Summary of minimum direct gap, volume per atom, effective hole mass and lattice parameter c for crystals of space group R-3m

The table lists the minimum direct gap, volume per atom, effective hole mass and lattice parameter c of 6 crystals of space group R-3m, calculated with SCAN in GPAW.

| crystal | minimum direct gap (eV) | volume per atom (Å³) | hole mass (mₑ) | c (Å) |
|---|---|---|---|---|
| NaCoO2 | 2.37 | 9.321 | 3.651 | 15.5556 |
| NaTaN2 | 2.16 | 11.826 | 0.360 | 16.8975 |
| NaNbN2 | 1.68 | 11.845 | 0.352 | 16.8816 |
| NaSbN2 | 2.50 | 12.441 | 1.768 | 17.1894 |
| SrCaO2 | 4.14 | 15.452 | 0.898 | 17.2979 |
| LiGaS2 | 1.96 | 16.446 | 0.579 | 18.2161 |

Where the effective hole mass was larger, the minimum direct gap was usually larger too. NaCoO2 and SrCaO2 went against this. NaCoO2 had the larger effective hole mass, 3.651 mₑ against 0.898 mₑ, but its minimum direct gap, 2.37 eV, was smaller than the 4.14 eV of SrCaO2.